This table collects band gap and effective electron mass for 6 crystals of space group P2 that contain oxygen, each calculated with LDA in GPAW. Before these calculations, all structures had been relaxed with PBE.

```
crystal     band gap (eV)  electron mass (mₑ)
ZrHf2TiO8             2.9                0.89
HfTa2ZnO8             3.4                1.41
SnSiO4                2.5                0.52
SiGe2PbO8             0.8                0.17
HfSiGeSnO8            2.1                0.31
Hf2SiPbO8             2.0                0.66
```

Crystals with a larger band gap mostly have a larger effective electron mass as well. SnSiO4 and Hf2SiPbO8 go against this: SnSiO4 has the larger band gap of the two (2.5 eV against 2.0 eV), yet its effective electron mass is smaller, 0.52 mₑ against 0.66 mₑ. Of all entries, HfTa2ZnO8 has the largest band gap (3.4 eV) and SiGe2PbO8 the smallest (0.8 eV).